# Ionisation energy and band gap for a set of single layers

For 15 single layers we tabulate the ionisation energy and band gap. These are computed results, obtained with SCAN using VASP 6.6.1. The geometries used here come from an earlier relaxation with PBE.

| crystal | ionisation energy (eV) | band gap (eV) |
|---|---|---|
| BiCl3 | 8.158 | 3.61 |
| CdSiCl6 | 7.980 | 4.30 |
| BiBr3 | 7.625 | 3.23 |
| BiI3 | 6.863 | 2.77 |
| PtSnS4 | 6.452 | 1.57 |
| Al2SeS | 6.278 | 2.37 |
| Mo2TeS3 | 5.572 | 1.57 |
| Ge2BrN | 5.564 | 1.21 |
| ScSbTe2Se | 5.483 | 1.22 |
| BiSbTe3 | 5.323 | 0.78 |
| AsN | 5.321 | 2.14 |
| SbAsN2 | 5.090 | 2.07 |
| PbS | 4.415 | 1.54 |
| GeTe | 4.379 | 0.89 |
| Pb2SO | 4.363 | 1.51 |

The band gap ranges from 0.78 eV for BiSbTe3 up to 4.30 eV for CdSiCl6. There is a tendency, rather than a strict rule, for a higher ionisation energy to accompany a larger band gap.

Compare Ge2BrN with SbAsN2. The ionisation energy is 5.564 eV for Ge2BrN and 5.090 eV for SbAsN2, so Ge2BrN has the higher ionisation energy, but its band gap is smaller: 1.21 eV against 2.07 eV. If we separate out the 4 crystals that contain tellurium, their mean band gap comes to 1.11 eV, compared with 2.39 eV for the rest.